So far I have finished 9 crystals of the WC type. The table shows their lattice parameter a and Fermi velocity, all calculated with SCAN in GPAW 26.7.0.

```
crystal,a (Å),mean Fermi velocity (×10⁵ m/s)
SiC,2.85,11.481
WP,3.22,7.305
MoP,3.23,6.568
MoC,2.90,5.829
IrRu,2.70,5.679
RhRu,2.70,4.909
LiIr,2.61,4.465
MnFe,2.45,3.564
CuIr,2.64,3.228
```

I see a general tendency for a larger lattice parameter a to go with a higher Fermi velocity. The trend does not hold for MoP and SiC. Although the lattice parameter a of MoP is larger (3.23 Å compared with 2.85 Å), its Fermi velocity of 6.568 ×10⁵ m/s is lower than the 11.481 ×10⁵ m/s of SiC. The lattice parameter a ranges from 2.45 Å for MnFe to 3.23 Å for MoP.